Worked example: density of states near the Fermi level and substitution energy of point defects in crystals that contain carbon

The table below lists the density of states near the Fermi level and substitution energy of 8 point defects in crystals that contain carbon, all calculated with PBE in GPAW.

\begin{tabular}{lrrrr}
\hline
crystal & crystal structure & defect & DOS within 0.4 eV of the Fermi level (states/eV per atom) & substitution energy (eV) \\
\hline
Ti3Ta3Si2C4 & P3m1 & Hf-doped, cell of 48 atoms & 0.4 & -0.29 \\
TiNb2C3 & Immm & Si-doped, cell of 30 atoms & 0.3 & 3.00 \\
ZrTa4C5 & R-3m & Na-doped, cell of 40 atoms & 0.3 & 4.66 \\
ZrTaC2 & R-3m & Ti-doped, cell of 28 atoms & 0.3 & -0.29 \\
Si5Ge3C2 & R3m & Sb-doped, cell of 30 atoms & 0.2 & 1.27 \\
Si2GeC & P3m1 & Sb-doped, cell of 36 atoms & 0.2 & 0.54 \\
HfC & rock salt & Mn-doped, cell of 32 atoms & 0.2 & 3.69 \\
ZrHf2C3 & P-3m1 & Ti-doped, cell of 24 atoms & 0.1 & 0.54 \\
\hline
\end{tabular}

For these crystals, the substitution energy and the density of states near the Fermi level do not appear to be related in any clear way. Among the crystals in the table, 3 contain silicon. Their mean substitution energy is 0.51 eV, whereas the mean for the others is 2.32 eV.

Each defect is neutral, and its energy is given for atoms exchanged with the pure elements.